Crystals that contain copper: Young's modulus, minimum optical phonon frequency, mean nearest-neighbour distance and longitudinal speed of sound

Below you'll find Young's modulus, minimum optical phonon frequency, mean nearest-neighbour distance and longitudinal speed of sound for 14 crystals that contain copper. These are calculated values. I used UPET with PET-OMAD-S.

\begin{tabular}{lrrrrr}
\hline
crystal & structure & Young's modulus (GPa) & min. optical phonon at Γ (cm⁻¹) & mean nearest-neighbour distance (Å) & longitudinal speed of sound (km/s) \\
\hline
InCuSe2 & P3m1 & 50.1 & 34.7 & 2.451 & 3.721 \\
InTlCu2Se4 & I-4 & 51.0 & 48.9 & 2.455 & 3.581 \\
HfTaCu2 & P-6m2 & 60.0 & 47.5 & 2.767 & 3.590 \\
Cu2As & P4/nmm & 78.5 & 71.5 & 2.449 & 4.345 \\
HfCu & R-3m & 81.1 & 95.9 & 2.764 & 3.519 \\
La2Cu2SnPb & P-6m2 & 82.0 & -69.2 & 2.881 & 3.597 \\
Li2CuP & P6\_3/mmc & 112.0 & -92.2 & 2.420 & 6.021 \\
CuAg & R-3m & 112.6 & 104.7 & 2.684 & 4.317 \\
GaCu6Ge & Pmm2 & 124.5 & 98.0 & 2.555 & 4.617 \\
Al3Cu4 & C2/m & 125.8 & 99.7 & 2.533 & 5.424 \\
Al6Cu2Ir & P2/m & 138.5 & 75.5 & 2.491 & 5.778 \\
AlNiCu2 & P2/m & 147.5 & 99.1 & 2.472 & 5.436 \\
Ti2CuAu & P4mm & 172.8 & 133.7 & 2.658 & 4.848 \\
CuIr & Pmmn & 263.2 & 102.4 & 2.584 & 4.761 \\
\hline
\end{tabular}

Of all these crystals, Ti2CuAu has the highest minimum optical phonon frequency and Li2CuP the lowest. The values are 133.7 cm⁻¹ and -92.2 cm⁻¹. If you sort by minimum optical phonon frequency, the Young's modulus mostly rises along with it. A higher minimum optical phonon frequency tends to mean a higher Young's modulus. Li2CuP and InTlCu2Se4 are a counterexample. With 48.9 cm⁻¹ against -92.2 cm⁻¹, InTlCu2Se4 has the higher minimum optical phonon frequency. But its Young's modulus is lower: 51.0 GPa, against 112.0 GPa for Li2CuP. In the phonon table, a negative frequency stands for an imaginary one. It means the structure is not stable in this form.